## Table of Poisson's ratio, Debye temperature and elastic constant C13 for crystals that contain nitrogen

For each of 9 crystals that contain nitrogen, the table gives the Poisson's ratio, Debye temperature and elastic constant C13 as calculated with PBEsol in VASP 6.6.1.

```
crystal    structure  Poisson's ratio  elastic Debye temperature (K)  C13 (GPa)
Ta2NbN3        P-6m2            0.217                         656.55        157
Lu2ScInN4      I-4m2            0.219                         527.47        111
TiNb2CN2      I4/mmm            0.261                         727.47        133
ZrN        rock salt            0.255                         670.95        110
NbMo2CN2        P3m1            0.249                         754.22        211
TaW2N3           R32            0.274                         552.24        247
MgSiN2           R3m            0.282                         771.20         62
Y3Sc2InN6      P-3m1            0.235                         626.51         95
HfTi2N3        P-3m1            0.234                         704.36        191
```

The elastic constant C13 is highest for TaW2N3 (247 GPa) and lowest for MgSiN2 (62 GPa). Knowing the elastic constant C13 of a crystal in this set says little about its Poisson's ratio.